The shear modulus, band gap, Poisson's ratio and longitudinal speed of sound of 8 crystals of four elements were obtained from r2SCAN calculations run in VASP, and the results are tabulated here.

```
crystal,structure,shear modulus (GPa),band gap (eV),Poisson's ratio,longitudinal speed of sound (km/s)
Ga2CuAgSe4,I-4,24,0.56,0.3337,4.1
Ba2NiWO6,Fm-3m,71,2.48,0.2897,5.6
ZrMoCN,P4/mmm,171,0.00,0.2530,8.1
Al2CuAgTe4,I-4,22,1.57,0.3146,3.9
LaNbSi2O8,I-4m2,69,2.66,0.3359,7.6
Ba2InOsO6,Fm-3m,86,1.01,0.2740,5.9
CsSn2AsBr2,P-6m2,12,0.00,0.3221,3.1
Mg3Be2Se4S,I-4m2,26,3.39,0.3181,5.4
```

In most cases, a higher longitudinal speed of sound went with a higher shear modulus. The tendency did not hold for LaNbSi2O8 and Ba2NiWO6. LaNbSi2O8 had a longitudinal speed of sound of 7.6 km/s and a shear modulus of 69 GPa, while Ba2NiWO6 had 5.6 km/s and 71 GPa, so the higher longitudinal speed of sound came with the lower shear modulus. Of the crystals in the table, ZrMoCN had the highest longitudinal speed of sound, at 8.1 km/s, and CsSn2AsBr2 the lowest, at 3.1 km/s.